The table below lists the distance to the site's neighbours, substitution energy and change in volume per atom of 12 nitrogen-doped crystals that contain oxygen, which we calculate with SevenNet-l3i5 in SevenNet 0.13.0.

| crystal | crystal structure | defect | mean distance to neighbours (Å) | substitution energy (eV) | change in volume (%) |
|---|---|---|---|---|---|
| LaHO | P4/nmm | N-doped, cell of 24 atoms | 2.4106 | 4.5 | 0.246 |
| ZrHf3O8 | P2/m | N-doped, cell of 24 atoms | 2.1280 | 5.4 | 0.660 |
| LiTaO3 | Cmcm | N-doped, cell of 30 atoms | 2.0192 | 5.1 | -0.102 |
| MgAl2O4 | R3m | N-doped, cell of 28 atoms | 2.0180 | 6.1 | 0.943 |
| Zr2HfTiO8 | P2 | N-doped, cell of 48 atoms | 2.0083 | 4.9 | 0.482 |
| NbRuO4 | Cmmm | N-doped, cell of 24 atoms | 1.9784 | 2.9 | 0.109 |
| Ta2O5 | Cmmm | N-doped, cell of 28 atoms | 1.9650 | 5.1 | 0.437 |
| CaIrO3 | Cmcm | N-doped, cell of 30 atoms | 1.9117 | 2.9 | 0.139 |
| Ba3Ti2TaO9 | P-3m1 | N-doped, cell of 30 atoms | 1.8998 | 2.9 | 0.111 |
| TaNbO5 | P2_1/m | N-doped, cell of 28 atoms | 1.8948 | 4.4 | 0.289 |
| Al4CO4 | Cmc2_1 | N-doped, cell of 36 atoms | 1.8334 | 4.1 | 0.842 |
| LiO | P6_3/mmc | N-doped, cell of 32 atoms | 1.3501 | 2.4 | 0.632 |

Crystals with a larger distance to the site's neighbours mostly have a higher substitution energy as well. One departure is seen for N-doped LaHO, whose distance to the site's neighbours of 2.4106 Å is larger than the 2.0180 Å of N-doped MgAl2O4, while its substitution energy of 4.5 eV is lower than the 6.1 eV of N-doped MgAl2O4. Compare N-doped CaIrO3 and N-doped TaNbO5: almost equal in distance to the site's neighbours (1.9117 Å, 1.8948 Å), they part clearly in substitution energy (2.9 eV, 4.4 eV). At the top of the range for substitution energy stands N-doped MgAl2O4 with 6.1 eV. At the bottom stands N-doped LiO with 2.4 eV. We treat the defects as neutral and compute their energies for atom exchange with the pure elements.